Computed elastic constant C12 and longitudinal speed of sound for crystals of space group R3

We consider 14 crystals of space group R3. Their elastic constant C12 and longitudinal speed of sound were calculated at the PET-OMat-S level with UPET and are listed in the table. Whether each of these crystals can actually be made is not shown by such calculations. Some of them are known only on paper.

```
crystal	C12 (GPa)	longitudinal speed of sound (km/s)
Ru4SiPb3	101.1	3.56
NaFeSb2O6	61.5	4.25
NbVAg2O6	93.3	4.44
AlFeBi2O6	115.6	4.83
Al5Cu5Ru2	123.2	5.33
ScAl2BiO6	136.9	6.67
InCo3O6	136.9	6.95
TiFe2RuO6	155.8	7.03
Mg2GeSnO6	118.5	7.06
Li2TaAsO6	45.1	7.08
Sc2FeRuO6	148.6	7.10
Al2Ga3InN6	106.8	7.51
AlGa5N6	105.9	7.68
Li2TaPO6	48.7	7.73
```

The values of the elastic constant C12 span a range between Li2TaAsO6, at 45.1 GPa, and TiFe2RuO6, at 155.8 GPa. For these crystals, knowing the longitudinal speed of sound says little about the elastic constant C12. A mean elastic constant C12 of 132.2 GPa is found for the 4 crystals that contain ruthenium, compared with 96.9 GPa for the rest. A similar longitudinal speed of sound does not imply a similar elastic constant C12, as InCo3O6 and Li2TaAsO6 show: 6.95 km/s and 7.08 km/s in longitudinal speed of sound, but 136.9 GPa and 45.1 GPa in elastic constant C12.